Crystals that contain germanium: volumes per atom

We ran PBE calculations in CP2K on 12 crystals that contain germanium, and the table shows the resulting volumes per atom. The mean atomic mass in the table was not calculated but simply worked out from each formula.

```
crystal             volume per atom (Å³)  mean atomic mass (u)
Si2GeN4 (Cc)                        10.4                    26
TiGeO4 (P6_3)                       21.7                    31
Si7Ge (R3)                          18.8                    34
HfSiGeSnO8 (Imm2)                   10.8                    44
ZrHfSiGeS8 (I-4)                    19.4                    52
TiGe (zinc blende)                  25.1                    60
SiGe4 (Imma)                        23.2                    64
Ni3PtSi3Ge (Pm)                     13.5                    66
Ge9C (Imm2)                         21.4                    67
Nb2W2Si7Ge (Pm)                     14.5                    69
HfTiCu2Ge2 (Cmcm)                   15.7                    83
PdPtSiGe (Pmn2_1)                   16.1                   101
```

The volume per atom ranges from 10.4 Å³ for Si2GeN4 up to 25.1 Å³ for TiGe. In this table the volume per atom and the mean atomic mass show no clear relation to each other.

TiGeO4 and Ge9C have nearly the same volume per atom, 21.7 Å³ and 21.4 Å³, yet their mean atomic mass differs clearly, at 31 u and 67 u. Averaged over the 8 crystals that contain silicon, the volume per atom is 15.8 Å³, compared with 21.0 Å³ for the rest.